**Longitudinal speed of sound, Drude plasma energy and density of states near the Fermi level of crystals of two elements**

Entries: 8 crystals of two elements. For each, longitudinal speed of sound, Drude plasma energy and density of states near the Fermi level as calculated with PBEsol (unnamed code).

```
crystal    structure  longitudinal speed of sound (km/s)  Drude plasma energy (eV)  DOS within 0.2 eV of the Fermi level (states/eV per atom)
YGa2          P6/mmm                                5.05                      4.89                                                       0.42
TiNb2      CdI2 type                                5.30                      5.14                                                       1.43
TaN         wurtzite                                5.32                      2.43                                                       0.21
LiHf2         I4/mmm                                2.96                      3.82                                                       0.56
ScAg       CsCl type                                4.54                      5.01                                                       0.84
LaS        rock salt                                5.07                      5.86                                                       0.55
ZrV2     cubic Laves                                5.02                      4.20                                                       1.87
V5Sn            Cmmm                                6.20                      3.18                                                       0.93
```

In this set, longitudinal speed of sound does not follow Drude plasma energy in any clear way. The highest longitudinal speed of sound belongs to V5Sn (6.20 km/s) and the lowest to LiHf2 (2.96 km/s).